Calculated with SevenNet-0 in SevenNet, the defect formation energy and maximum shift of a host atom of 8 fluorine interstitials are summarized in the following table.

```
crystal      crystal structure                            defect  defect formation energy (eV)  max. shift of a host atom (Å)
AlGa5As6                  P3m1  F interstitial, cell of 37 atoms                          -2.1                            0.3
Li2TaNbO6                   R3  F interstitial, cell of 41 atoms                           0.3                            0.2
Ca3Cu2Cl2O4             I4/mmm  F interstitial, cell of 45 atoms                          -1.6                            0.4
Zr3HfS8                     P1  F interstitial, cell of 25 atoms                          -2.4                            1.3
ZnGeO3                     R-3  F interstitial, cell of 41 atoms                           1.2                            0.3
K3Ta2NbO9               P4/mmm  F interstitial, cell of 31 atoms                           0.5                            0.8
GaInO3                P6_3/mmc  F interstitial, cell of 31 atoms                          -0.3                            1.6
SiGeO4                    Cmmm  F interstitial, cell of 25 atoms                           2.8                            0.7
```

No clear relation between maximum shift of a host atom and defect formation energy is apparent in this table. At 1.6 Å, the maximum shift of a host atom of the F interstitial in GaInO3 is the largest in the table. That of the F interstitial in Li2TaNbO6, 0.2 Å, is the smallest. The defects are neutral, and their energies refer to atoms exchanged with the pure elements.